# Crystals of space group Fm-3m: density, mean nearest-neighbour distance and band gap

For 14 crystals of space group Fm-3m, the table gives density, mean nearest-neighbour distance and band gap as calculated with vdW-DF-C09 in SIESTA.

| crystal | density (g/cm³) | mean nearest-neighbour distance (Å) | band gap (eV) |
|---|---|---|---|
| NaPF6 | 2.4 | 1.7075 | 7.083 |
| CaSnF6 | 3.0 | 2.0244 | 5.159 |
| Cs2ScAgCl6 | 3.9 | 2.7128 | 3.192 |
| Sr2TiSnO6 | 5.7 | 2.1286 | 3.098 |
| Ba2TiSnO6 | 6.6 | 2.1637 | 2.661 |
| ScTaPb2O6 | 9.1 | 2.1700 | 2.541 |
| HfTiPb2O6 | 9.4 | 2.1490 | 2.443 |
| Ba2ZrTiO6 | 6.2 | 2.1750 | 2.324 |
| Ba2ZrPbO6 | 7.2 | 2.2704 | 1.900 |
| Cs2AgBiCl6 | 4.3 | 2.8839 | 1.663 |
| Mg2ScTaO6 | 4.9 | 2.1292 | 1.176 |
| InCu7 | 9.2 | 2.6109 | 0.000 |
| InPt7 | 19.7 | 2.8066 | 0.000 |
| InAg7 | 10.5 | 2.8987 | 0.000 |

As a rule, where the band gap is larger, the density is lower. Exceptions exist. For ScTaPb2O6, the band gap is 2.541 eV and the density 9.1 g/cm³, for Mg2ScTaO6 they are 1.176 eV and 4.9 g/cm³, so the band gap of ScTaPb2O6 is larger while its density is higher. One more counterexample is given by Ba2TiSnO6 and Cs2AgBiCl6. The band gap of Ba2TiSnO6, 2.661 eV, is larger than the 1.663 eV of Cs2AgBiCl6, yet the density of Ba2TiSnO6, 6.6 g/cm³, is higher than the 4.3 g/cm³ of Cs2AgBiCl6. For the 3 crystals that contain indium, the mean band gap is 0.000 eV. For the rest it is 3.022 eV.